For each of 7 crystals of space group P4mm, the table shows the elastic constant C12, elastic constant C13, volume per atom and elastic constant C44. These are calculated values (PET-OMAD-S, UPET).

| crystal | C12 (GPa) | C13 (GPa) | volume per atom (Å³) | C44 (GPa) |
|---|---|---|---|---|
| HfTaV2Ge2 | 201 | 101.92 | 15.464 | 83.6 |
| ZrTaV2Ge2 | 196 | 101.03 | 15.622 | 81.2 |
| TiTaV2Ge2 | 202 | 103.35 | 14.775 | 68.5 |
| Mg3Ag13 | 76 | 78.50 | 16.837 | 51.6 |
| BaNbAg2Sb4 | 71 | 44.60 | 24.726 | 25.1 |
| KNaMg2As2 | 9 | 18.08 | 24.733 | 10.9 |
| RbTi2PC | 68 | 22.14 | 22.645 | 0.3 |

By elastic constant C44, HfTaV2Ge2 comes out on top with 83.6 GPa and RbTi2PC at the bottom with 0.3 GPa. As a rule, a higher elastic constant C44 comes with a higher elastic constant C12 here, with some exceptions. The tendency does not hold for HfTaV2Ge2 and TiTaV2Ge2. With 83.6 GPa, HfTaV2Ge2 has a higher elastic constant C44 than TiTaV2Ge2 (68.5 GPa), while its elastic constant C12, 201 GPa, is lower than that of TiTaV2Ge2 (202 GPa). Along TiTaV2Ge2 68.5 GPa, ZrTaV2Ge2 81.2 GPa, HfTaV2Ge2 83.6 GPa, where only one element changes down its group, the elastic constant C44 climbs step by step. Crystals that contain germanium (3 of them) average 77.8 GPa in elastic constant C44, against 22.0 GPa for the remainder.